Maximum shift of a host atom, defect formation energy and outward shift of the neighbours of point defects in crystals that contain phosphorus

We start with a table of 9 point defects in crystals that contain phosphorus. Its columns show the maximum shift of a host atom, defect formation energy and outward shift of the neighbours, each calculated with GPAW 26.7.0 at the PBEsol level.

| crystal | crystal structure | defect | max. shift of a host atom (Å) | defect formation energy (eV) | mean outward shift of neighbours (Å) |
|---|---|---|---|---|---|
| B2PN | P3m1 | N vacancy, cell of 35 atoms | 1.7 | 2.06 | -0.4 |
| In2AsP | Pm | In-on-P antisite (site 3 of 3), cell of 24 atoms | 0.2 | 2.04 | 0.2 |
| Li5TiP3 | C2/c | Li-on-Ti antisite, cell of 36 atoms | 0.2 | 3.45 | 0.2 |
| Al2AsP | P3m1 | P vacancy, cell of 35 atoms | 0.6 | 3.89 | -0.2 |
| InP | zinc blende | P-on-In antisite, cell of 32 atoms | 0.1 | 2.73 | -0.1 |
| Al5InAs5P | Cm | As vacancy (site 5 of 5), cell of 35 atoms | 1.0 | 3.28 | -0.3 |
| Al5As3P2 | Cm | P vacancy (site 1 of 2), cell of 29 atoms | 0.5 | 4.10 | -0.2 |
| AlB3P4 | P-43m | B vacancy, cell of 31 atoms | 0.3 | 1.98 | 0.0 |
| AlP | Imm2 | P-on-Al antisite, −1% biaxial strain in the (110) plane, cell of 32 atoms | 0.1 | 3.99 | 0.0 |

The defect formation energy ranges from 1.98 eV for the B vacancy in AlB3P4 up to 4.10 eV for the P vacancy in Al5As3P2. If you compare the outward shift of the neighbours with the defect formation energy, you will not find any clear pattern here. The mean defect formation energy is 3.45 eV for the 5 crystals that contain aluminium, and 2.57 eV for those that do not.